Computed maximum shift of a host atom, defect formation energy and outward shift of the neighbours for point defects in crystals that contain germanium

Here are 11 point defects in crystals that contain germanium, each with its maximum shift of a host atom, defect formation energy and outward shift of the neighbours as calculated with PBE in GPAW.

| crystal | crystal structure | defect | max. shift of a host atom (Å) | defect formation energy (eV) | mean outward shift of neighbours (Å) |
|---|---|---|---|---|---|
| Ge2SeS | – | Ge vacancy (next to 2 S and 1 Se), sheet, cell of 31 atoms | 0.35 | 1.07 | 0.32 |
| Si4Ge | C2/m | Ge-on-Si antisite (site 1 of 4), cell of 30 atoms | 0.05 | 0.00 | 0.04 |
| Co4Si3Ge | R3 | Co vacancy (next to 6 Co, 1 Ge and 6 Si), cell of 31 atoms | 0.12 | 1.33 | -0.03 |
| Si3Ge5 | P-43m | Si-on-Ge antisite (next to 4 Ge), cell of 32 atoms | 0.04 | -0.02 | -0.04 |
| Si2Ge | Imm2 | Si-on-Ge antisite, cell of 30 atoms | 0.04 | -0.09 | -0.04 |
| Si2GeSn | P-4m2 | Si-on-Ge antisite, cell of 32 atoms | 0.05 | 0.01 | -0.05 |
| Ge | P6_3/mmc | Ge vacancy (site 2 of 2), cell of 31 atoms | 0.40 | 2.17 | -0.15 |
| Ge7Sn | P3m1 | Sn vacancy, +3% biaxial strain in the (0001) plane, cell of 31 atoms | 0.29 | 2.34 | -0.19 |
| SiGe3 | P3m1 | Ge vacancy (site 5 of 6), cell of 31 atoms | 0.33 | 2.15 | -0.21 |
| Si3GeSn2 | P3m1 | Ge vacancy, cell of 23 atoms | 0.45 | 1.56 | -0.43 |
| Si4Ge5Sn | Cm | Ge vacancy (site 5 of 5), cell of 29 atoms | 1.98 | 1.90 | -0.49 |

The highest defect formation energy belongs to the Sn vacancy in Ge7Sn (2.34 eV), the lowest defect formation energy to the Si-on-Ge antisite in Si2Ge (-0.09 eV). Ordering the crystals by rising maximum shift of a host atom puts them roughly in order of rising defect formation energy too. The tendency does not hold for the Ge vacancy in Si3GeSn2 and the Sn vacancy in Ge7Sn. With 0.45 Å, the Ge vacancy in Si3GeSn2 has a larger maximum shift of a host atom than the Sn vacancy in Ge7Sn (0.29 Å), while its defect formation energy, 1.56 eV, is lower than that of the Sn vacancy in Ge7Sn (2.34 eV). The mean defect formation energy is 0.85 eV among the 8 crystals that contain silicon and 1.86 eV among the others. We consider neutral defects only. Atoms removed or added are exchanged with the pure elements.